### Distance to the site's neighbours and change in volume per atom for a set of point defects in crystals that contain indium

For this report I calculated the distance to the site's neighbours and change in volume per atom of 12 point defects in crystals that contain indium, using PBE in VASP, and the results are gathered in the table below.

| crystal | crystal structure | defect | mean distance to neighbours (Å) | change in volume (%) |
|---|---|---|---|---|
| In4Sb3P | P-43m | 25% Zn | 2.624 | -6.5 |
| InN | zinc blende | Sn-doped, cell of 32 atoms | 2.119 | 0.3 |
| Al4InSb5 | Imm2 | 25% Ge | 2.774 | 2.2 |
| In2O3 | R-3c | Pb-doped, cell of 30 atoms | 2.336 | 2.0 |
| AlIn2Sb3 | I-4m2 | Ge-doped, cell of 30 atoms | 2.773 | 0.6 |
| In2AsP | Cm | 8.33% Sn | 2.652 | 1.2 |
| InP | rock salt | Bi-doped, cell of 32 atoms | 2.839 | 1.0 |
| InCu3O2 | R-3m | Mg-doped, cell of 24 atoms | 1.922 | 1.0 |
| Sc3InN4 | P4/mmm | C-doped, cell of 32 atoms | 2.292 | 0.7 |
| InPd | P4/mmm | 12.5% Hg, +1% biaxial strain in the (001) plane | 2.942 | -0.1 |
| ScInN2 | P3m1 | C-doped, +3.6% biaxial strain in the (0001) plane, cell of 36 atoms | 2.214 | 0.2 |
| GaInSb2 | P3m1 | 25% Si | 2.575 | -7.6 |

Of the crystals in the table, Al4InSb5 with 25% Ge has the largest change in volume per atom (2.2 %) and GaInSb2 with 25% Si has the smallest change in volume per atom (-7.6 %). I could not find a clear connection between the distance to the site's neighbours and the change in volume per atom in these results.